## Maximum atomic spin moments of crystals that contain sulfur

The table lists maximum atomic spin moments for 12 crystals that contain sulfur, calculated with PBE+rVV10L in VASP. The crystal structures used here had been relaxed beforehand with PBE+D3(BJ). The mean atomic mass in the table comes from the formula of each crystal rather than from the calculations.

```
crystal   structure  max. spin moment of an atom (μB)  mean atomic mass (u)
ReTeS         P-6m2                              0.34                115.29
VWSe2S2        P3m1                              0.77                 76.14
VPtS4          P2/m                              1.14                 62.38
V2ReWS8       P-6m2                              0.49                 60.70
MgTiP2S6         C2                              1.17                 32.65
VSnSeS3        P3m1                              1.14                 57.47
VSnS4         P-3m1                              1.11                 49.65
TaReSeS3       P3m1                              0.28                 90.39
V2TeS3         P3m1                              0.78                 54.28
Ti2ReWS8      P-6m2                              0.42                 60.19
VW3SeS7        P3m1                              0.69                 75.49
VMoSe2S2      P-6m2                              0.65                 61.49
```

Among these crystals, MgTiP2S6 has the largest maximum atomic spin moment, 1.17 μB, and TaReSeS3 has the smallest, 0.28 μB. Crystals with a higher mean atomic mass tend to have a smaller maximum atomic spin moment, though not in every case. The tendency does not hold for VWSe2S2 and Ti2ReWS8. Although the mean atomic mass of VWSe2S2 is higher (76.14 u compared with 60.19 u), its maximum atomic spin moment of 0.77 μB is larger than the 0.42 μB of Ti2ReWS8. The 4 crystals that contain rhenium have a mean maximum atomic spin moment of 0.38 μB, compared with 0.93 μB for the others. Although the mean atomic mass of VPtS4 (62.38 u) is close to that of VMoSe2S2 (61.49 u), the two differ noticeably in maximum atomic spin moment, with 1.14 μB against 0.65 μB.